For 6 crystals of space group I-42d that contain sulfur, basal-plane phonon-limited electron mobility at 300 K, formation energy and lattice parameter c were calculated with r2SCAN in VASP 6.6.1. The table sums up what came out. Mobilities combine HSE06 bands (VASP) with GGA electron–phonon couplings (Quantum ESPRESSO).

```
crystal  basal-plane phonon-limited electron mobility at 300 K (cm²/(V s))  formation energy (eV/atom)    c (Å)
B2CS                                                                   791                      -0.262   8.2013
GeS2                                                                    13                      -0.407   9.0379
SnS2                                                                    89                      -0.430   9.8946
SiS2                                                                   119                      -0.755   8.6952
Al2CS                                                                  555                      -0.759   9.6762
ZnBeS2                                                                 223                      -1.094  10.1382
```

Sorting by lattice parameter c mostly sorts by formation energy in reverse: crystals with a larger lattice parameter c generally show a lower formation energy. GeS2 and SiS2 are a case where it does not hold. GeS2 has 9.0379 Å for lattice parameter c and SiS2 has 8.6952 Å, yet the formation energy of GeS2 is higher, at -0.407 eV/atom against -0.755 eV/atom.

The lattice parameter c is largest for ZnBeS2, at 10.1382 Å, and smallest for B2CS, at 8.2013 Å. Going down the group in the series SiS2 8.6952 Å, GeS2 9.0379 Å, SnS2 9.8946 Å, the lattice parameter c rises at every step.